Table of defect formation energy and density of states near the Fermi level for point defects in crystals that contain selenium

I ran PBE+D3(BJ) calculations in GPAW 26.7.0 for 13 point defects in crystals that contain selenium and collected their defect formation energy and density of states near the Fermi level in the table below.

| crystal | crystal structure | defect | defect formation energy (eV) | DOS within 0.4 eV of the Fermi level (states/eV per atom) |
|---|---|---|---|---|
| PtSe2 | CdI2 type | F interstitial, cell of 28 atoms | 0.09 | 0.238 |
| Sn2TeSeS2 | P3m1 | S-on-Sn antisite (next to 3 Se and 3 Te), −0.75% biaxial strain in the (0001) plane, cell of 24 atoms | 1.20 | 0.238 |
| Pt2Se3S | Cm | S-on-Pt antisite (next to 2 S and 4 Se), cell of 36 atoms | 1.59 | 0.242 |
| TaMoSe3S | P3m1 | H interstitial, cell of 25 atoms | -0.76 | 0.266 |
| TaW3Se8 | Pmm2 | W vacancy (site 3 of 3), cell of 23 atoms | 3.60 | 0.278 |
| ZrHfTe2Se2 | Pm | Se interstitial, cell of 25 atoms | 1.76 | 0.355 |
| HfTi4Se10 | P-3m1 | Se vacancy (site 2 of 5), cell of 44 atoms | 2.41 | 0.374 |
| Hf2TaSeS5 | P3m1 | S vacancy (site 2 of 5), cell of 35 atoms | 4.19 | 0.375 |
| Ta2Mo2SeS7 | P3m1 | Mo vacancy (site 1 of 2), cell of 35 atoms | 6.24 | 0.397 |
| TaWSe2S2 | P3m1 | S vacancy (next to 3 W), cell of 23 atoms | 3.98 | 0.409 |
| Sn2Te2SeS | P3m1 | Sn-on-Te antisite (site 2 of 2), cell of 24 atoms | -0.18 | 0.444 |
| TaWSe3S | P3m1 | Ta-on-W antisite, cell of 24 atoms | -0.90 | 0.472 |
| NbSe2 | P6_3/mmc | Se vacancy (site 2 of 2), cell of 35 atoms | 1.53 | 0.564 |

Within this table, the defect formation energy does not follow the density of states near the Fermi level in either direction. Of all entries, the Mo vacancy in Ta2Mo2SeS7 shows the highest defect formation energy (6.24 eV), while the Ta-on-W antisite in TaWSe3S shows the lowest defect formation energy (-0.90 eV).